### Lattice parameter c, elastic constant C33, maximum zone-centre phonon frequency without LO shift and formation energy of crystals of space group P4/nmm that contain nitrogen

Using UPET and PET-OMAD-S, we calculated the lattice parameter c, elastic constant C33, maximum zone-centre phonon frequency without LO shift and formation energy of 12 crystals of space group P4/nmm that contain nitrogen, and the table that follows lists them for each crystal.

```
crystal,c (Å),C33 (GPa),"max. phonon at Γ, no LO shift (cm⁻¹)",formation energy (eV/atom)
HfTiN2,8.756,500,624.6,-1.9284
TaVN,7.333,453,574.6,-1.0170
TiV2N,10.146,324,636.5,-0.9969
TiTa2N,11.469,311,641.0,-0.9101
HfTaN,8.988,210,494.1,-0.9053
TaNbN,8.069,349,584.5,-0.8650
VRuN,7.793,491,598.4,-0.7231
TaAlN,9.217,202,664.0,-0.7195
NbAlN,9.220,178,640.3,-0.6966
VWN,7.367,514,574.9,-0.4775
AlWN,9.140,264,693.9,-0.2780
RuWN,8.887,485,711.5,-0.1920
```

There is a general tendency in the table for the elastic constant C33 to decrease as the lattice parameter c increases. Contrary to this tendency, HfTiN2 has a larger lattice parameter c than TaVN (8.756 Å against 7.333 Å), while its elastic constant C33 is higher (500 GPa against 453 GPa). Compare HfTaN and RuWN: their lattice parameter c is almost the same (8.988 Å and 8.887 Å), but their elastic constant C33 clearly differs, 210 GPa against 485 GPa.